For 15 films with (100) faces, the band gap and ionisation energy were calculated in SIESTA at the PBEsol+D3(BJ) level and are listed below. All geometries come from an earlier relaxation with PBEsol.

```
crystal            crystal structure                     film  band gap (eV)  ionisation energy (eV)
Ga2O3(100)                      C2/m                    6.0 Å           2.17                   7.080
Al2O3(100)                      C2/m                   11.5 Å           4.27                   7.061
SnO2(100)                       I4/m                    5.3 Å           0.27                   6.814
MgGeO3(100)                     Pnma                   10.3 Å           2.00                   6.268
Ag2GeS3(100)                  Cmc2_1                   17.5 Å           0.99                   5.607
Al3SbAs2(100)                   Imm2                    4.1 Å           1.76                   5.344
GaInP2(100)                   Pmn2_1                    8.0 Å           1.30                   5.259
Al3GaInAs5(100)                 Imm2                    4.1 Å           1.56                   5.181
GaIn2P3(100)                   I-4m2                    8.1 Å           1.14                   5.076
Ga3As2P(100)                  Pmn2_1                    7.9 Å           1.06                   5.021
AlGa2Sb3(100)                   Imm2                    4.3 Å           1.20                   4.827
Zn3Hg3Te2Se4(100)                  –  11 Å, Te at the surface           0.67                   4.794
AgAuTe(100)                     Cmcm                    8.8 Å           0.64                   4.786
KCuS2(100)                      Cmcm                   10.8 Å           0.26                   4.487
Ga2InSb2P(100)                 I-4m2                    4.3 Å           0.41                   4.459
```

- By and large, band gap increases along with ionisation energy across these crystals.
- Against the tendency, SnO2(100) shows a higher ionisation energy than AlGa2Sb3(100) (6.814 eV vs. 4.827 eV), while its band gap is smaller (0.27 eV vs. 1.20 eV).
- Similar ionisation energy does not guarantee similar band gap: Ga2O3(100) (7.080 eV, 2.17 eV) and Al2O3(100) (7.061 eV, 4.27 eV) are a case in point.